The table below lists the band gaps of 11 crystals that contain barium, calculated with revPBE in PySCF. The structures used here come from an earlier relaxation with PBE, not with the method of the present calculations. The column with the mean atomic mass was not calculated in the simulations but taken from the formula of each crystal.

| crystal | structure | mean atomic mass (u) | band gap (eV) |
|---|---|---|---|
| BaSrHfTiO6 | F-43m | 55 | 2.41 |
| BaTiO3 | cubic perovskite | 47 | 1.69 |
| BaSnO3 | cubic perovskite | 61 | 0.21 |
| BaZr2PbO6 | P4/mmm | 62 | 3.28 |
| Ba2TaRuO6 | Fm-3m | 65 | 0.00 |
| BaCu | CsCl type | 100 | 0.00 |
| BaCu | P6_3/mmc | 100 | 0.00 |
| BaSrZr2O6 | P4/mmm | 50 | 3.20 |
| Ba2TiSnO6 | P4/mmm | 54 | 1.48 |
| BaTiO3 | R3m | 47 | 2.56 |
| Ba2NbInO6 | P4/mmm | 58 | 0.29 |

In most cases, the crystals whose mean atomic mass is higher are those whose band gap is smaller. One exception is BaZr2PbO6, whose mean atomic mass of 62 u is higher than the 47 u of BaTiO3 (cubic perovskite), whilst its band gap, 3.28 eV, is larger than 1.69 eV.